For 13 crystals that contain oxygen we tabulate the effective electron mass and density. These are computed results, obtained with PBEsol+D3 using SIESTA 5.4.2.

| crystal | electron mass (mₑ) | density (g/cm³) |
|---|---|---|
| CdSnO3 (R3c) | 0.1 | 7.365 |
| ZnCdSn2O6 (R3) | 0.2 | 7.069 |
| AlGaAg2O4 (P-3m1) | 0.4 | 6.867 |
| KLaSn2O6 (I-42m) | 0.3 | 6.342 |
| Zn2In2O5 (P6_3/mmc) | 0.1 | 6.291 |
| LiInO2 (R-3m) | 0.3 | 5.905 |
| SiGe3O8 (Immm) | 0.3 | 5.691 |
| KBiO3 (R-3) | 0.5 | 5.684 |
| BaLi2MgP2O8 (P-3) | 0.5 | 3.968 |
| CaCdC2O6 (R-3) | 0.9 | 3.886 |
| CO2 (C2/c) | 1.0 | 3.234 |
| Na2SiO3 (Cmc2_1) | 0.5 | 2.679 |
| SiO2 (P6_3/mmc) | 2.4 | 1.918 |

If we separate out the 3 crystals that contain silicon, their mean effective electron mass comes to 1.1 mₑ, compared with 0.4 mₑ for the rest. There is a tendency, rather than a strict rule, for a higher density to accompany a smaller effective electron mass. One case running against this is AlGaAg2O4, whose density (6.867 g/cm³) exceeds that of Zn2In2O5 (6.291 g/cm³) while its effective electron mass (0.4 mₑ) is larger than that of Zn2In2O5 (0.1 mₑ).